### Computed density and volume per atom of selected crystals that contain tantalum

The table lists the density and volume per atom of 11 crystals that contain tantalum, calculated with r2SCAN in GPAW. The mean atomic mass requires no calculation beyond the formula.

```
crystal	structure	density (g/cm³)	mean atomic mass (u)	volume per atom (Å³)
Ta3Fe	Fm-3m	15.55	149.67	16.0
Ti2Ta3Nb3C4	P3m1	9.73	80.45	13.7
TaNb3Co12	Pmm2	10.32	72.93	11.7
Ta3Sb2	R-3m	12.32	157.27	21.2
Ta3Sn	Pm-3n	14.76	165.39	18.6
TaVGe4	Pmc2_1	9.00	87.07	16.1
TaNbCS	Imm2	9.83	79.48	13.4
Ta3Cu	Cu3Au type	15.11	151.60	16.7
TiTa	WC type	10.60	114.41	17.9
TaNbW5Mo	R3m	16.35	161.13	16.4
TiTa	P4/nmm	10.73	114.41	17.7
```

- A higher density mostly goes with a higher mean atomic mass in this table.
- Compare TaNb3Co12 and TaVGe4: density 10.32 g/cm³ against 9.00 g/cm³, mean atomic mass 72.93 u against 87.07 u. Despite the higher density, TaNb3Co12 has the lower mean atomic mass.
- TaVGe4 is the less dense of the two although its atoms are heavier. The reason is the volume per atom: 16.1 Å³ for TaVGe4 against 11.7 Å³ for TaNb3Co12.
- Ta3Fe compared with Ta3Sb2 is an exception too. Although the density of Ta3Fe is higher (15.55 g/cm³ against 12.32 g/cm³), its mean atomic mass is lower: 149.67 u against 157.27 u.
- Ta3Sb2 has heavier atoms than Ta3Fe and is still less dense. Its volume per atom is 21.2 Å³, that of Ta3Fe 16.0 Å³, and this settles it.
- TaVGe4 sits at the bottom in density with 9.00 g/cm³. TaNbW5Mo sits at the top with 16.35 g/cm³.
- Mean density: 10.35 g/cm³ for the 3 crystals that contain titanium, 12.91 g/cm³ for the rest.